For 16 antimony-doped crystals, I calculated distance to the site's neighbours, change in volume per atom and density of states near the Fermi level with r2SCAN in the unnamed code, and the table collects them.

| crystal | crystal structure | defect | mean distance to neighbours (Å) | change in volume (%) | DOS within 0.4 eV of the Fermi level (states/eV per atom) |
|---|---|---|---|---|---|
| Si3Ge2SnC2 | P3m1 | Sb-doped, cell of 32 atoms | 2.216 | 0.7 | 0.14 |
| Mo3Ge | Pm-3n | Sb-doped, cell of 32 atoms | 2.821 | 1.3 | 0.49 |
| WSiGe | C2/m | Sb-doped, cell of 36 atoms | 2.753 | 1.5 | 0.17 |
| Hf2Ge | I4/mcm | Sb-doped, cell of 24 atoms | 2.865 | 1.8 | 0.37 |
| Hf3Si2 | P4/mbm | Sb-doped, cell of 30 atoms | 2.838 | 1.8 | 0.60 |
| TiTaCN | R3m | Sb-doped, cell of 28 atoms | 2.227 | 1.9 | 0.31 |
| YSi2 | I4_1/amd | Sb-doped, cell of 54 atoms | 2.656 | 1.9 | 0.39 |
| Nb2CN | R-3m | Sb-doped, cell of 28 atoms | 2.273 | 1.9 | 0.31 |
| TiTaNb2N4 | P3m1 | Sb-doped, cell of 32 atoms | 2.355 | 2.0 | 0.30 |
| WN | wurtzite | Sb-doped, cell of 36 atoms | 2.478 | 2.0 | 0.49 |
| Co3PdSi3Ge | R3 | Sb-doped, cell of 32 atoms | 2.714 | 2.1 | 0.39 |
| BaRuO3 | P6_3/mmc | Sb-doped, cell of 30 atoms | 1.989 | 2.3 | 0.59 |
| Mo3Si5Ge | Fmm2 | Sb-doped, cell of 27 atoms | 2.714 | 2.8 | 0.16 |
| TaNbMo4P6 | Cm | Sb-doped, cell of 24 atoms | 2.656 | 3.0 | 0.42 |
| PtTeSe | P3m1 | Sb-doped, cell of 27 atoms | 2.851 | 4.5 | 0.27 |
| CoSi2 | fluorite | Sb-doped, cell of 24 atoms | 2.653 | 7.2 | 0.21 |

Sb-doped CoSi2 has the largest change in volume per atom here (7.2 %), and Sb-doped Si3Ge2SnC2 the smallest (0.7 %). For these crystals, knowing the change in volume per atom tells you little about the distance to the site's neighbours.